The table holds calculated electron affinity, layer spacing and minimum direct gap. It covers 10 sheets that contain hydrogen. The method is r2SCAN+D3(BJ), and the program is VASP.

| crystal | form | electron affinity (eV) | layer spacing (Å) | minimum direct gap (eV) |
|---|---|---|---|---|
| SiH | 4 layers | 2.98 | 4.9827 | 2.44 |
| CdH2O2 | 3 layers | 2.04 | 4.5922 | 2.51 |
| Mg2H2O3 | 2 layers | 0.54 | 7.2320 | 3.44 |
| MgH2O2 | 2 layers | 0.59 | 4.6030 | 4.09 |
| SnH4N2F2 | 2 layers | 2.12 | 4.8427 | 4.11 |
| CaH2O2 | 3 layers | 0.62 | 4.7836 | 4.47 |
| LiHO | 2 layers | 0.63 | 4.1482 | 4.65 |
| ScHO2 | 2 layers | 0.66 | 6.4661 | 4.91 |
| AlHO2 | 2 layers | 0.72 | 5.9669 | 5.17 |
| MgAl2H8 | 3 layers | 2.84 | 5.7289 | 5.57 |

The minimum direct gap ranges from 2.44 eV for SiH to 5.57 eV for MgAl2H8. Knowing the layer spacing of a crystal here says little about its minimum direct gap. CdH2O2 and MgH2O2 have nearly the same layer spacing, 4.5922 Å and 4.6030 Å. Their minimum direct gaps differ clearly, at 2.51 eV and 4.09 eV.